# Calculated minimum optical phonon frequency, elastic constant C11, elastic constant C12 and volume per atom for crystals with the fluorite structure

We start from a table of 13 crystals with the fluorite structure. The columns give the minimum optical phonon frequency, elastic constant C11, elastic constant C12 and volume per atom, which were obtained from PET-OMAD-S calculations run in UPET 0.3.1.

```
crystal  min. optical phonon at Γ (cm⁻¹)  C11 (GPa)  C12 (GPa)  volume per atom (Å³)
PbCl2                                 75      69.77      29.08                27.678
AuSb2                                 86      97.63      76.38                25.876
PtSn2                                128     122.75      77.65                22.352
SrCl2                                139      70.65      19.53                27.466
RhSn2                                144     150.88      76.06                20.988
IrSn2                                145     173.71      92.58                21.209
PtGe2                                160     141.63     117.77                17.974
CdF2                                 218     175.19      71.22                13.052
BaH2                                 570      52.14      20.69                20.225
LaH2                                 606      47.66      83.14                14.576
SrH2                                 631      64.06      22.68                16.137
CaH2                                 724      92.08      23.12                12.744
ScH2                                1045     154.55      66.16                 8.787
```

As a rule, a larger volume per atom tends to come with a lower minimum optical phonon frequency in this table, though not in every case. An exception appears with SrH2 and CdF2. Although SrH2 has the larger volume per atom (16.137 Å³ against 13.052 Å³), its minimum optical phonon frequency of 631 cm⁻¹ is higher than the 218 cm⁻¹ of CdF2. The volume per atom ranges from 8.787 Å³ for ScH2 up to 27.678 Å³ for PbCl2.